# Values of maximum zone-centre phonon frequency without LO shift, lattice parameter a and bulk modulus for crystals of the Cu3Au type

Listed here are 16 crystals of the Cu3Au type together with their maximum zone-centre phonon frequency without LO shift, lattice parameter a and bulk modulus. All values were obtained from PET-OMAD-S calculations carried out in UPET.

| crystal | max. phonon at Γ, no LO shift (cm⁻¹) | a (Å) | bulk modulus (GPa) |
|---|---|---|---|
| LaBi3 | 98 | 4.9622 | 50.9 |
| LaTl3 | 108 | 4.8056 | 47.6 |
| LaSn3 | 139 | 4.7386 | 58.5 |
| YSn3 | 151 | 4.6456 | 60.3 |
| InAg3 | 157 | 4.1412 | 93.9 |
| LaPd3 | 220 | 4.1289 | 234.9 |
| HfAl3 | 305 | 4.0563 | 105.6 |
| YPd3 | 192 | 4.0557 | 136.6 |
| Al3Ag | 274 | 4.0282 | 90.9 |
| LiAl3 | 365 | 3.9993 | 59.6 |
| Pd3Sn | 203 | 3.9721 | 169.2 |
| ScPd3 | 211 | 3.9463 | 146.7 |
| Zn3Au | 185 | 3.8728 | 121.4 |
| Al3Rh | 377 | 3.8464 | 136.4 |
| V3Ag | 279 | 3.8179 | 164.2 |
| Ni3Si | 339 | 3.4619 | 239.0 |

As a rule, though with some exceptions, the bulk modulus is lower for crystals whose lattice parameter a is larger. Compared with Zn3Au, LaPd3 has a larger lattice parameter a (4.1289 Å versus 3.8728 Å) but a higher bulk modulus (234.9 GPa versus 121.4 GPa), contrary to the general pattern. The comparison of InAg3 with LiAl3 also runs against the tendency. With a lattice parameter a of 4.1412 Å, compared with 3.9993 Å for LiAl3, InAg3 has the larger lattice parameter a of the two, but its bulk modulus is higher: 93.9 GPa against 59.6 GPa. Values of the bulk modulus extend from 239.0 GPa in the case of Ni3Si to 47.6 GPa in the case of LaTl3. For the series ScPd3 146.7 GPa, YPd3 136.6 GPa, LaPd3 234.9 GPa, whose members differ only in one element taken from successive periods of the same group, the bulk modulus changes irregularly from step to step.